## Calculated defect formation energy, outward shift of the neighbours and density of states near the Fermi level of point defects in crystals that contain lanthanum

Calculated values of defect formation energy, outward shift of the neighbours and density of states near the Fermi level are reported here for 10 point defects in crystals that contain lanthanum. All calculations used PBE as implemented in the unnamed plane-wave code.

```
crystal     crystal structure                                      defect  defect formation energy (eV)  mean outward shift of neighbours (Å)  DOS within 0.4 eV of the Fermi level (states/eV per atom)
LaMn2Si2               I4/mmm                Si vacancy, cell of 24 atoms                         3.194                                   0.0                                                      0.782
LaRh3B2                P6/mmm          Rh-on-B antisite, cell of 36 atoms                         1.727                                   0.3                                                      0.437
LaIrSi3                  I4mm  Si vacancy (5-fold site), cell of 24 atoms                         1.933                                   0.2                                                      0.330
La4Mg3Zn                Im-3m                La vacancy, cell of 31 atoms                         1.810                                  −0.1                                                      1.058
CaLaCu4Ge4               C2/m  Cu vacancy (site 2 of 2), cell of 29 atoms                         0.799                                  −0.1                                                      0.359
LaY                       R3m  La vacancy (site 2 of 3), cell of 23 atoms                         1.894                                   0.0                                                      1.641
LaNiSi                 I4_1md         Si-on-Ni antisite, cell of 30 atoms                        −0.309                                   0.0                                                      0.783
LaFe4P12                 Im-3                 P vacancy, cell of 33 atoms                         2.933                                   0.1                                                      0.251
LaCoO3                   R-3c                Co vacancy, cell of 39 atoms                         1.732                                   0.1                                                      0.616
LaLuRh6B4              P6/mmm         Lu-on-Rh antisite, cell of 36 atoms                         1.608                                   0.3                                                      0.392
```

Sorting the entries by defect formation energy does not produce any clear trend in density of states near the Fermi level. The defect formation energy ranges from −0.309 eV for the Si-on-Ni antisite in LaNiSi to 3.194 eV for the Si vacancy in LaMn2Si2.

Each defect is neutral, and the reference for its energy is the pure elements with which atoms are exchanged.